Computed band gap, lattice parameter c and mean nearest-neighbour distance across crystals of space group C2 that contain sulfur

This table contains 8 crystals of space group C2 that contain sulfur and their band gap, lattice parameter c and mean nearest-neighbour distance, each calculated with rev-vdW-DF2 in CP2K.

<table>
<tr><th>crystal</th><th>band gap (eV)</th><th>c (Å)</th><th>mean nearest-neighbour distance (Å)</th></tr>
<tr><td>ZnCdP2S6</td><td>1.7</td><td>6.81</td><td>2.17</td></tr>
<tr><td>ZnCdAs2S6</td><td>1.3</td><td>6.89</td><td>2.30</td></tr>
<tr><td>Li2Ga2SeS3</td><td>2.5</td><td>5.70</td><td>2.36</td></tr>
<tr><td>Li2Ga2Se3S</td><td>2.0</td><td>5.76</td><td>2.40</td></tr>
<tr><td>In2SeS2</td><td>0.0</td><td>7.14</td><td>2.61</td></tr>
<tr><td>Cs2AlGaS4</td><td>3.0</td><td>5.88</td><td>2.62</td></tr>
<tr><td>In2TeS2</td><td>0.0</td><td>7.28</td><td>2.65</td></tr>
<tr><td>Cd4Hg2Te4SeS</td><td>0.0</td><td>6.47</td><td>2.74</td></tr>
</table>

- The largest lattice parameter c in the table belongs to In2TeS2, at 7.28 Å. The smallest lattice parameter c belongs to Li2Ga2SeS3, at 5.70 Å.
- The band gap is mostly smaller where the lattice parameter c is larger, though not in every case.
- The tendency does not hold for ZnCdAs2S6 and Cd4Hg2Te4SeS. The lattice parameter c of ZnCdAs2S6 is larger, 6.89 Å against 6.47 Å, but its band gap, 1.3 eV, is larger than that of Cd4Hg2Te4SeS, 0.0 eV.
- Averaged over the 3 crystals that contain gallium, the lattice parameter c is 5.78 Å, against 6.92 Å for the rest.